I ran PET-OMAD-S calculations in UPET 0.3.1 for 18 crystals of space group P6_3/mmc, and the table gives the formation energy, density and mean nearest-neighbour distance that came out of them.

```
crystal   formation energy (eV/atom)  density (g/cm³)  mean nearest-neighbour distance (Å)
AlW2N                        -0.1107            13.43                               2.3144
Hf3Sb                        -0.2965            13.06                               3.0570
Hf2SnC                       -0.8539            11.93                               2.4587
Hf2CS                        -1.4494            11.49                               2.3640
Pt2Si3                       -0.5814             9.97                               2.4559
AgPbB                         1.1450             9.40                               2.5632
Hf3Al3C5                     -0.6225             8.69                               2.1211
NaAuTe                       -0.4608             7.35                               2.9247
LaRuSi                       -0.6133             7.09                               2.6512
YZnSn                        -0.6000             6.93                               2.8110
KAuTe                        -0.6011             6.54                               3.0133
Zr2AlC                       -0.7166             5.44                               2.4636
Sc2InC                       -0.5990             4.98                               2.5041
Ti2GaSi                      -0.3302             4.88                               2.5304
CaCuP                        -0.9022             4.18                               2.5369
KZnAs                        -0.4466             3.85                               2.7858
Na3Bi                        -0.3861             3.77                               3.1667
LiB                          -0.1327             1.38                               1.9255
```

I find the largest mean nearest-neighbour distance for Na3Bi, 3.1667 Å, and the smallest for LiB, 1.9255 Å. If I sort the crystals by density, the mean nearest-neighbour distances show no clear pattern along the list.